# Computed values of distance to the site's neighbours and gap between filled and empty levels in point defects in crystals that contain carbon

Below are distance to the site's neighbours and gap between filled and empty levels for 8 point defects in crystals that contain carbon. Every value is a calculated result. The calculations used HSE06 and were run in VASP 6.6.1.

```
crystal,crystal structure,defect,mean distance to neighbours (Å),gap between filled and empty levels (eV)
SiC2N4,Pn-3m,"Ga-doped, cell of 56 atoms",1.68,1.167
C,diamond,"Br-doped, cell of 54 atoms",1.94,0.000
SiC,P6_3mc,6.25% Ni,1.94,0.000
Mg2C3,Pnnm,8.33% O,1.96,2.377
Si2PbC3,P3m1,5.56% B,1.99,0.000
CuCSN,R3m,"Te-doped, cell of 32 atoms",2.02,3.189
Al6C3N2,R-3m,"P-doped, cell of 44 atoms",2.19,0.000
Mg2C,antifluorite,"Ag-doped, cell of 24 atoms",2.45,0.000
```

No clear tendency links the gap between filled and empty levels to the distance to the site's neighbours in these data. For Ag-doped Mg2C, the distance to the site's neighbours is 2.45 Å. No other crystal in the table reaches this value. At the other end, Ga-doped SiC2N4 has the smallest distance to the site's neighbours, 1.68 Å. The 3 crystals that contain silicon have a mean distance to the site's neighbours of 1.87 Å. The other crystals have a mean distance to the site's neighbours of 2.11 Å.